Computed values of density and volume per atom across crystals of space group I4/mmm that contain oxygen

The table below lists the density and volume per atom of 8 crystals of space group I4/mmm that contain oxygen, calculated with PBEsol in VASP.

| crystal | density (g/cm³) | volume per atom (Å³) |
|---|---|---|
| La4Ni3O8 | 7.22 | 13.2 |
| NbO2 | 5.20 | 13.3 |
| Ba2CuTeO6 | 6.93 | 13.5 |
| Zn2InPO2 | 5.83 | 14.7 |
| Zn3Sn2As2O2 | 6.85 | 16.6 |
| Sr2Cu3Cl2O4 | 4.47 | 16.9 |
| Cs2CoO2 | 4.65 | 25.5 |
| Cs2Rb2Br2O | 3.65 | 39.8 |

Of the crystals in the table, La4Ni3O8 has the highest density at 7.22 g/cm³, and Cs2Rb2Br2O the lowest at 3.65 g/cm³. A larger volume per atom mostly goes together with a lower density in this table. One departure from the trend concerns Zn3Sn2As2O2 and NbO2. With a volume per atom of 16.6 Å³, Zn3Sn2As2O2 lies above NbO2 at 13.3 Å³, but its density, 6.85 g/cm³, is higher than that of NbO2, 5.20 g/cm³. That Zn3Sn2As2O2 is denser than NbO2 while occupying more volume per atom is explained by the masses of its atoms. Their average is 68.4 u, compared with 41.6 u for NbO2. The calculations give no indication of whether each of these crystals can be produced. Some of them have so far been described only in theory.